**Volume per atom and band gap of crystals that contain barium**

The table contains 12 crystals that contain barium together with their volume per atom and band gap, which were calculated with r2SCAN in VASP 6.6.1. Unlike the other columns, the mean atomic mass did not come from the calculations, since it follows from the formula alone.

| crystal | structure | volume per atom (Å³) | band gap (eV) | mean atomic mass (u) |
|---|---|---|---|---|
| KBaI3 | P4/mbm | 54.97 | 3.9 | 111 |
| Ba3Ca3GaBiO2 | P-4m2 | 27.14 | 0.0 | 84 |
| BaMg2As2 | I4/mmm | 25.83 | 0.9 | 67 |
| BaO2 | Pnma | 16.65 | 4.0 | 56 |
| Ba2SrWO6 | R-3 | 15.92 | 3.4 | 64 |
| Ba3SrNi4O8 | Imm2 | 15.27 | 0.8 | 54 |
| BaCaZr2O6 | Amm2 | 14.52 | 3.9 | 46 |
| BaSr2Zr2SnO9 | Cmmm | 14.22 | 4.3 | 51 |
| BaSr2Sn3O9 | P4/mmm | 13.68 | 1.9 | 54 |
| BaTa2PbO6 | P4/mmm | 13.56 | 0.0 | 80 |
| BaAlBO3F2 | P-62c | 12.09 | 7.2 | 33 |
| Ba2SrV3O9 | P-3m1 | 11.94 | 0.0 | 44 |

Crystals with a higher mean atomic mass tended to have a larger volume per atom as well. This did not hold for BaTa2PbO6 and Ba3SrNi4O8. The mean atomic mass of BaTa2PbO6 was higher, 80 u against 54 u, yet its volume per atom was smaller, 13.56 Å³ against 15.27 Å³.

Another exception was BaSr2Sn3O9 compared with BaCaZr2O6. With 54 u, BaSr2Sn3O9 had the higher mean atomic mass (against 46 u for BaCaZr2O6), yet we obtained a smaller volume per atom for BaSr2Sn3O9, 13.68 Å³ against 14.52 Å³. KBaI3 had the largest volume per atom of all the crystals, 54.97 Å³, whereas the volume per atom of Ba2SrV3O9 was the smallest, 11.94 Å³.